Crystals that contain aluminium: calculated mean nearest-neighbour distance, density and formation energy

Here we compare 14 crystals that contain aluminium in terms of their mean nearest-neighbour distance, density and formation energy. The values were computed with PBE+rVV10L, using VASP.

```
crystal            mean nearest-neighbour distance (Å)  density (g/cm³)  formation energy (eV/atom)
ScAlO3 (R3c)                                      1.92             4.00                      -3.313
Al2O3 (R-3c)                                      1.87             3.89                      -3.097
Sc4AlInN6 (Cmmm)                                  2.18             4.97                      -1.426
ScAlGa2N4 (P-42m)                                 1.95             4.59                      -0.987
YAlInN3 (P3m1)                                    2.25             6.30                      -0.803
Al3InN4 (Pm-3m)                                   2.14             5.34                      -0.684
Sr5AlHg4 (P4/mmm)                                 3.43             6.74                      -0.467
NbAl3 (I4/mmm)                                    2.72             4.54                      -0.426
Al4Pt (I4/mmm)                                    2.75             6.39                      -0.367
Sr5AlCd4 (P4/mmm)                                 3.46             4.70                      -0.281
AlGa2SbN4 (P-42m)                                 1.99             5.46                      -0.227
Al4Cu (I4/mmm)                                    2.71             3.74                      -0.069
Al4Ag (I4/mmm)                                    2.84             4.33                      -0.020
GaAlSb2 (C222)                                    2.84             5.97                       0.033
```

Of the crystals in the table, Sr5AlCd4 has the largest mean nearest-neighbour distance, at 3.46 Å, and Al2O3 the smallest, at 1.87 Å. Crystals with a higher formation energy mostly show a larger mean nearest-neighbour distance too, even if a few do not follow this pattern. A counterexample is provided by Al4Cu and Sr5AlHg4. With a formation energy of -0.069 eV/atom, Al4Cu lies above Sr5AlHg4 at -0.467 eV/atom, but its mean nearest-neighbour distance, at 2.71 Å, is smaller than the 3.43 Å found for Sr5AlHg4.